The table below lists the surface energy and work function of 11 films with (10-10) faces. All values were calculated with PBEsol in the unnamed plane-wave code.

```json
[
  {"crystal": "Os(10-10)", "crystal structure": "hcp", "film": "11.8 Å", "surface energy (J/m²)": 3.858, "work function (eV)": 5.24},
  {"crystal": "Co2PtSi6(10-10)", "crystal structure": "P-3m1", "film": "13.2 Å", "surface energy (J/m²)": 1.849, "work function (eV)": 4.94},
  {"crystal": "MgGeN2(10-10)", "crystal structure": "R-3m", "film": "4.3 Å", "surface energy (J/m²)": 2.405, "work function (eV)": 4.82},
  {"crystal": "TaNbC2(10-10)", "crystal structure": "R-3m", "film": "4.5 Å", "surface energy (J/m²)": 3.840, "work function (eV)": 4.45},
  {"crystal": "Zn2Ag(10-10)", "crystal structure": "P6_3/mmc", "film": "13.1 Å", "surface energy (J/m²)": 1.068, "work function (eV)": 4.42},
  {"crystal": "Al2Ru(10-10)", "crystal structure": "CdI2 type", "film": "14.8 Å", "surface energy (J/m²)": 1.790, "work function (eV)": 4.34},
  {"crystal": "Ti3Sn(10-10)", "crystal structure": "P6_3/mmc", "film": "15.2 Å", "surface energy (J/m²)": 1.739, "work function (eV)": 4.31},
  {"crystal": "Ti3In3Ir2(10-10)", "crystal structure": "P-62m", "film": "19.0 Å", "surface energy (J/m²)": 2.003, "work function (eV)": 4.22},
  {"crystal": "HfGaNi(10-10)", "crystal structure": "P-62m", "film": "11.8 Å", "surface energy (J/m²)": 2.436, "work function (eV)": 4.08},
  {"crystal": "TiCoGe(10-10)", "crystal structure": "P-62m", "film": "15.8 Å", "surface energy (J/m²)": 2.691, "work function (eV)": 4.04},
  {"crystal": "Y2CO(10-10)", "crystal structure": "R-3m", "film": "5.0 Å", "surface energy (J/m²)": 2.031, "work function (eV)": 3.38}
]
```

The highest surface energy belongs to Os(10-10) (3.858 J/m²), and the lowest to Zn2Ag(10-10) (1.068 J/m²). If you compare the work function with the surface energy, no clear pattern shows up in this table. TaNbC2(10-10) and Zn2Ag(10-10) have nearly the same work function (4.45 eV and 4.42 eV), but clearly different values of the surface energy: 3.840 J/m² and 1.068 J/m².